## Crystals with the half-Heusler structure, calculated Grüneisen parameter, longitudinal speed of sound, bulk modulus and mean nearest-neighbour distance

This memo covers 10 crystals with the half-Heusler structure. Their Grüneisen parameter, longitudinal speed of sound, bulk modulus and mean nearest-neighbour distance were calculated with VASP 6.6.1 using PBEsol, and the results are tabulated below.

| crystal | Grüneisen parameter at 300 K | longitudinal speed of sound (km/s) | bulk modulus (GPa) | mean nearest-neighbour distance (Å) |
|---|---|---|---|---|
| CaAuBi | 1.9 | 3.3 | 59.39 | 2.97 |
| MgPdBi | 1.7 | 3.7 | 80.15 | 2.78 |
| YPdBi | 1.8 | 3.9 | 88.05 | 2.87 |
| MgNiSb | 1.7 | 5.0 | 93.13 | 2.60 |
| LuNiSb | 1.6 | 4.5 | 108.68 | 2.68 |
| ScAuGe | 1.6 | 4.4 | 109.20 | 2.68 |
| ZrPdSi | 1.5 | 5.9 | 152.72 | 2.61 |
| TiNiGe | 1.5 | 6.4 | 160.16 | 2.42 |
| HfNiSi | 1.5 | 5.6 | 168.10 | 2.48 |
| NbRuSb | 1.6 | 5.5 | 186.12 | 2.65 |

A higher longitudinal speed of sound tends to go with a higher bulk modulus, although not in every case. Compare MgNiSb with ScAuGe: longitudinal speed of sound 5.0 km/s against 4.4 km/s, bulk modulus 93.13 GPa against 109.20 GPa. Here the higher longitudinal speed of sound comes with a lower bulk modulus, contrary to the tendency. ZrPdSi and NbRuSb are a further exception: ZrPdSi has the higher longitudinal speed of sound (5.9 km/s against 5.5 km/s), yet its bulk modulus, at 152.72 GPa, is lower than that of NbRuSb at 186.12 GPa.